**Calculated mean nearest-neighbour distance and maximum zone-centre phonon frequency without LO shift of crystals that contain oxygen**

The following table gathers 11 crystals that contain oxygen, together with their mean nearest-neighbour distance and maximum zone-centre phonon frequency without LO shift as calculated at the SevenNet-0 level in SevenNet. Only the mean atomic mass stands apart here, as it is obtained from the formula and not from the calculations.

| crystal | structure | mean nearest-neighbour distance (Å) | max. phonon at Γ, no LO shift (cm⁻¹) | mean atomic mass (u) |
|---|---|---|---|---|
| TiAlO3 | R32 | 1.949 | 615.3 | 24.6 |
| Ti2SiGeO8 | I-4m2 | 1.746 | 930.4 | 27.0 |
| RbZnCO3F | P-6m2 | 1.745 | 1445.3 | 32.8 |
| NaLiGe4O6 | P-3m1 | 2.104 | 569.9 | 34.7 |
| Sr2MgSn2O7 | P-42_1m | 2.064 | 699.8 | 45.7 |
| LaScO3 | P3m1 | 2.193 | 588.7 | 46.4 |
| Sr2TeO5 | C2/c | 2.086 | 677.8 | 47.9 |
| BaSrRu2O6 | Amm2 | 2.142 | 460.7 | 52.3 |
| YTaO4 | P2_1 | 2.050 | 763.9 | 55.6 |
| MgPtO2 | R-3m | 1.972 | 580.9 | 62.8 |
| DyAgO2 | I4_1/amd | 2.301 | 400.2 | 75.6 |

The mean nearest-neighbour distance ranges from 1.745 Å for RbZnCO3F up to 2.301 Å for DyAgO2. As a rule, though not without exceptions, the crystals whose mean nearest-neighbour distance is larger are those whose maximum zone-centre phonon frequency without LO shift is lower.

You can see an exception in Sr2TeO5 and MgPtO2: Sr2TeO5 has the larger mean nearest-neighbour distance of the two, 2.086 Å compared with 1.972 Å, and still its maximum zone-centre phonon frequency without LO shift (677.8 cm⁻¹) is higher than that of MgPtO2 (580.9 cm⁻¹). You will find one more exception when you look at Sr2MgSn2O7 and TiAlO3: the mean nearest-neighbour distance of Sr2MgSn2O7 is larger, 2.064 Å against 1.949 Å, while its maximum zone-centre phonon frequency without LO shift is still higher, 699.8 cm⁻¹ compared with 615.3 cm⁻¹. Although the mean nearest-neighbour distance of Ti2SiGeO8 (1.746 Å) is close to that of RbZnCO3F (1.745 Å), the maximum zone-centre phonon frequency without LO shift is 930.4 cm⁻¹ for Ti2SiGeO8 and 1445.3 cm⁻¹ for RbZnCO3F.